# Calculated volume per atom, density, median optical transition energy and formation energy of crystals of two elements

A table of 13 crystals of two elements is given below, with the volume per atom, density, median optical transition energy and formation energy of each. These quantities were computed with PBEsol, and GPAW was used for the calculations.

```
crystal,structure,volume per atom (Å³),density (g/cm³),median optical transition energy (eV),formation energy (eV/atom)
CaF2,fluorite,13.3,3.2,12.17,-3.938
Y2Se3,P-3m1,25.7,5.4,4.30,-1.781
TeO2,P4_12_12,14.4,6.1,5.73,-1.115
ZnS,P6_3mc,19.2,4.2,6.11,-0.828
Ga2S3,Cc,21.6,3.6,5.72,-0.682
MoSi2,P6_222,13.3,6.3,3.01,-0.570
PbSe,rock salt,28.3,8.4,2.31,-0.533
BP,zinc blende,11.6,3.0,5.89,-0.440
GaAs,wurtzite,23.0,5.2,3.54,-0.299
CdTe,P3_121,30.0,6.6,3.20,-0.297
In2Te3,I4_1md,40.1,5.1,3.93,-0.229
Mg2Si,antifluorite,21.1,2.0,2.72,-0.158
In3Fe,P4_2/mnm,20.3,8.2,2.03,0.002
```

The highest median optical transition energy in the table is found for CaF2 (12.17 eV), and the lowest median optical transition energy for In3Fe (2.03 eV). In general, the formation energy tends to be lower where the median optical transition energy is higher. This is a tendency, not a strict rule. Not all crystals follow the trend, as In2Te3 and PbSe show. The median optical transition energy is higher for In2Te3 (3.93 eV versus 2.31 eV), but the formation energy of In2Te3, -0.229 eV/atom, is higher than that of PbSe, -0.533 eV/atom.